For 8 point defects in crystals that contain niobium, the density of states near the Fermi level, outward shift of the neighbours and maximum shift of a host atom were calculated with PBE+D3(BJ) using VASP, and the results are given below.

```
crystal     crystal structure                                                defect  DOS within 0.4 eV of the Fermi level (states/eV per atom)  mean outward shift of neighbours (Å)  max. shift of a host atom (Å)
Nb2WMoSe8                Pmm2  Se vacancy (next to 2 Mo and 1 Nb), cell of 23 atoms                                                      0.470                                 −0.10                           0.13
TiNbSnS6                 P3m1                   Ti-on-Sn antisite, cell of 36 atoms                                                      0.323                                 −0.09                           0.12
NbSnSe2S2                P3m1                    S-on-Sn antisite, cell of 24 atoms                                                      0.339                                 −0.09                           0.11
NbW3Se4S4                P3m1            Se vacancy (site 1 of 4), cell of 35 atoms                                                      0.217                                  0.01                           0.01
NbMoSe3S                 P3m1                          Nb vacancy, cell of 23 atoms                                                      0.251                                  0.04                           0.14
NbMo3Se3S5               P3m1      Se-on-S antisite (site 3 of 5), cell of 36 atoms                                                      0.201                                  0.04                           0.05
NbWMo2S8                 P3m1            Mo vacancy (site 1 of 2), cell of 35 atoms                                                      0.409                                  0.06                           0.11
TaNbS4               P6_3/mmc            S vacancy (next to 3 Ta), cell of 35 atoms                                                      0.503                                  0.22                           0.51
```

The S vacancy in TaNbS4 has the largest maximum shift of a host atom in the table, 0.51 Å, and the Se vacancy in NbW3Se4S4 has the smallest, 0.01 Å. Crystals with a higher density of states near the Fermi level mostly have a larger maximum shift of a host atom as well. The Mo vacancy in NbWMo2S8 and the Nb vacancy in NbMoSe3S break the pattern. The density of states near the Fermi level is 0.409 states/eV per atom for the Mo vacancy in NbWMo2S8 and 0.251 states/eV per atom for the Nb vacancy in NbMoSe3S, yet the maximum shift of a host atom of the Mo vacancy in NbWMo2S8, 0.11 Å, is smaller than the 0.14 Å of the Nb vacancy in NbMoSe3S. For the 5 crystals that contain selenium, the mean maximum shift of a host atom comes to 0.09 Å. The remaining crystals have a mean of 0.25 Å.